Computed mean nearest-neighbour distance and formation energy for crystals that contain titanium

Listed here are 15 crystals that contain titanium with their mean nearest-neighbour distance and formation energy, calculated with PET-MAD-S 1.6 in UPET 0.3.1. The mean atomic mass needs no calculation. It follows from the formula.

| crystal | structure | mean nearest-neighbour distance (Å) | mean atomic mass (u) | formation energy (eV/atom) |
|---|---|---|---|---|
| Ti2NbCN2 | Immm | 2.148 | 38.11 | −1.493 |
| TiMo5 | P4/mmm | 2.720 | 87.94 | −0.088 |
| TiAl6Ru3 | Amm2 | 2.569 | 51.30 | −0.596 |
| TiPtGe2 | Pmn2_1 | 2.566 | 97.05 | −0.484 |
| TiTa2C3 | P-3m1 | 2.206 | 74.30 | −0.873 |
| MgZr2TiBi2 | Immm | 2.972 | 112.10 | −0.237 |
| HfTi3C4 | Pmmm | 2.159 | 46.27 | −0.149 |
| TiTaAl2 | P4/mmm | 2.821 | 70.70 | −0.371 |
| TiGe | P6_3/mmc | 2.516 | 60.25 | −0.164 |
| Hf3Ti2MoN6 | P-62m | 2.180 | 67.60 | −1.677 |
| HfTi2N3 | P-3m1 | 2.159 | 52.71 | −1.956 |
| Ti3Nb2N5 | R-3m | 2.145 | 39.94 | −1.648 |
| Ti2NbRu4Mo | Pmmm | 2.661 | 86.11 | −0.427 |
| TiAl6W | C2/m | 2.679 | 49.20 | −0.343 |
| TiNb3 | P4/mmm | 2.851 | 81.65 | 0.033 |

TiNb3 has the highest formation energy, at 0.033 eV/atom, and HfTi2N3 the lowest, at −1.956 eV/atom. Where the formation energy is higher, the mean nearest-neighbour distance is usually larger too.

HfTi3C4 and TiAl6Ru3 go against this tendency. The formation energy of HfTi3C4 is higher (−0.149 eV/atom against −0.596 eV/atom), yet its mean nearest-neighbour distance is smaller (2.159 Å against 2.569 Å). TiMo5 and MgZr2TiBi2 are also an exception. TiMo5 has the higher formation energy (−0.088 eV/atom against −0.237 eV/atom), yet its mean nearest-neighbour distance is smaller (2.720 Å against 2.972 Å). Averaged over the 4 crystals that contain nitrogen, the formation energy is −1.694 eV/atom. The other crystals average −0.336 eV/atom.